Calculated values of the mean nearest-neighbour distance and density of states near the Fermi level for 11 crystals that contain indium are summarized below. The calculations used r2SCAN+SOC as implemented in the unnamed code.

| crystal | structure | mean nearest-neighbour distance (Å) | DOS within 0.2 eV of the Fermi level (states/eV per atom) |
|---|---|---|---|
| La3In | Cu3Au type | 3.5888 | 1.378 |
| InHg | R-3m | 3.0194 | 0.418 |
| LaInPt | P-62m | 2.9545 | 0.671 |
| InAg6Sn | P-6m2 | 2.9403 | 0.291 |
| In2BSb3 | P-3m1 | 2.9158 | 0.426 |
| InAuSn2 | P-3m1 | 2.8773 | 0.326 |
| In2AuBiSe2 | I-4m2 | 2.6833 | 0.100 |
| In3Ni2 | P-3m1 | 2.6237 | 0.333 |
| InCd2N | R-3m | 2.5369 | 0.351 |
| Hf2InC | R3m | 2.4786 | 0.230 |
| In2AsN | R3m | 2.2963 | 0.152 |

The density of states near the Fermi level ranges from 0.100 states/eV per atom for In2AuBiSe2 to 1.378 states/eV per atom for La3In. A higher density of states near the Fermi level is mostly accompanied by a larger mean nearest-neighbour distance in this set, though not in every case. InCd2N runs against this trend. Its density of states near the Fermi level is higher than that of InAg6Sn (0.351 states/eV per atom against 0.291 states/eV per atom), yet its mean nearest-neighbour distance is smaller (2.5369 Å against 2.9403 Å). A further exception is found for Hf2InC and In2AuBiSe2: Hf2InC has the higher density of states near the Fermi level (0.230 states/eV per atom against 0.100 states/eV per atom), yet its mean nearest-neighbour distance of 2.4786 Å is smaller than the value of 2.6833 Å for In2AuBiSe2.